The volume per atom and density of 9 crystals of space group Pm-3m are given below. These values come from calculations with BLYP in VASP. The mean atomic masses require no calculation. They are taken from the formulas.

| crystal | volume per atom (Å³) | mean atomic mass (u) | density (g/cm³) |
|---|---|---|---|
| Pb | 37.4 | 207.20 | 9.2 |
| Be | 10.5 | 9.01 | 1.4 |
| Ti3AlC | 15.1 | 36.52 | 4.0 |
| W | 19.2 | 183.84 | 15.9 |
| Mo | 18.5 | 95.95 | 8.6 |
| Zr | 26.0 | 91.22 | 5.8 |
| Rb | 110.9 | 85.47 | 1.3 |
| Pd | 19.1 | 106.42 | 9.3 |
| Ni | 13.3 | 58.69 | 7.3 |

Next we compare the mean atomic mass with the density. Crystals with a higher mean atomic mass mostly have a higher density as well. An exception to the trend: Rb has a higher mean atomic mass than Ti3AlC (85.47 u against 36.52 u), but a lower density (1.3 g/cm³ against 4.0 g/cm³). The atoms of Rb take up more room, 110.9 Å³ per atom against 15.1 Å³ for Ti3AlC. This is why Rb is the less dense crystal. Its heavier atoms are not enough to change that. Density depends only on mass and volume per atom. We expect the densities to be slightly low. The reason is that BLYP usually gives volumes slightly larger than measured.